Work function and density of states near the Fermi level in a set of films with (100) faces that contain oxygen

The 7 films with (100) faces that contain oxygen in the table below are compared by their work function and density of states near the Fermi level, which were computed with CP2K at the PBEsol level. The crystal structures used here had already been relaxed with r2SCAN before these calculations were carried out.

```
crystal       crystal structure    film  work function (eV)  DOS within 0.2 eV of the Fermi level (states/eV per atom)
TiRuO4(100)             P-42_1m   4.6 Å               6.122                                                      1.097
LaInO(100)               P4/nmm  10.1 Å               2.342                                                      0.245
TiWO4(100)               Pmn2_1   8.5 Å               3.554                                                      0.379
Ba2CuO3(100)               Immm   9.4 Å               2.565                                                      0.247
CaCu2O3(100)               Pmmn   6.1 Å               4.001                                                      0.664
NbO2(100)                  C2/m  18.4 Å               2.879                                                      0.313
TaMoO4(100)                Cmmm   6.9 Å               4.388                                                      0.656
```

Crystals with a larger work function tend to have a higher density of states near the Fermi level as well, although this is a general tendency and not a strict rule. One exception can be seen when comparing TaMoO4(100) with CaCu2O3(100). Although TaMoO4(100) has the larger work function (4.388 eV against 4.001 eV), its density of states near the Fermi level of 0.656 states/eV per atom is lower than that of CaCu2O3(100), which is 0.664 states/eV per atom. The two ends of the range of work function are TiRuO4(100), with the largest work function of 6.122 eV, and LaInO(100), with the smallest work function of 2.342 eV.